We calculated work function and mean nearest-neighbour distance for 11 films that contain aluminium with PBEsol in VASP, and the results are collected in the table below.

```
crystal            crystal structure                     film  work function (eV)  mean nearest-neighbour distance (Å)
Al3Ga5In2N10(110)                  –  10 Å, In at the surface               3.255                                 2.04
Ti3AlSi2(100)                      –  10 Å, Al at the surface               3.379                                 2.47
AlInAu(001)                        –   9 Å, In at the surface               3.970                                 2.78
MgAl2(0001)                        –   7 Å, Al at the surface               4.112                                 2.96
Ti2AlCo2Ir(010)                 Amm2                    3.8 Å               4.138                                 2.37
AlGa2Sb2As(100)                I-4m2                    8.0 Å               4.478                                 2.70
Al4Cu(110)                    I4/mmm                    4.0 Å               4.510                                 2.65
TiAl2Ni3(11-20)                P-3m1                    4.1 Å               4.642                                 2.41
TaAlOs2(110)                 Heusler                    6.5 Å               4.857                                 2.61
AlSb(110)                          –   8 Å, Sb at the surface               4.897                                 2.74
Al3NiPtRh(110)                  P4mm                    4.1 Å               4.986                                 2.51
```

We could not find any clear link between mean nearest-neighbour distance and work function in these results. The work function is largest for Al3NiPtRh(110), at 4.986 eV, and smallest for Al3Ga5In2N10(110), at 3.255 eV.